**Gap between filled and empty levels, distance to the site's neighbours, maximum atomic spin moment and change in volume per atom, calculated for point defects in crystals that contain oxygen**

We calculated gap between filled and empty levels, distance to the site's neighbours, maximum atomic spin moment and change in volume per atom for 10 point defects in crystals that contain oxygen with r2SCAN, running the unnamed code. The values follow.

```
crystal   crystal structure                      defect  gap between filled and empty levels (eV)  mean distance to neighbours (Å)  max. spin moment of an atom (μB)  change in volume (%)
MgO               rock salt                    6.25% Nb                                      1.28                           2.2229                              1.69                 2.635
HfO2               P4_2/nmc                       25% W                                      1.72                           2.0087                              1.10                -2.343
V2O5                   C2/c                     3.33% N                                      0.89                           1.8487                              0.69                 0.579
MgZnO2                 P3m1  Cu-doped, cell of 36 atoms                                      0.72                           1.9807                              0.67                -0.071
ScVO4                I4_1/a  In-doped, cell of 24 atoms                                      0.85                           2.0785                              0.65                 5.647
CaZnO2                 P3m1  Cu-doped, cell of 48 atoms                                      0.00                           2.0239                              0.62                -1.812
Mg2TiO4              spinel                    12.5% Cl                                      1.11                           2.4150                              0.37                 9.052
SiGe3O8                  C2                    16.7% Bi                                      0.85                           2.1065                              0.27                 8.713
Ca2Nb2O7              Fd-3m  Sn-doped, cell of 44 atoms                                      0.00                           2.0418                              0.25                 0.149
LaAlO3                 R-3c  Hg-doped, cell of 70 atoms                                      0.00                           2.1503                              0.25                 2.977
```

Where the change in volume per atom is larger, the distance to the site's neighbours is mostly larger too. An exception is V2O5 with 3.33% N. Its change in volume per atom, 0.579 %, is larger than that of Cu-doped CaZnO2, -1.812 %, but its distance to the site's neighbours, 1.8487 Å, is smaller than the 2.0239 Å of Cu-doped CaZnO2. In-doped ScVO4 and MgO with 6.25% Nb are also an exception: In-doped ScVO4 has the larger change in volume per atom (5.647 % against 2.635 %), yet its distance to the site's neighbours is smaller (2.0785 Å against 2.2229 Å).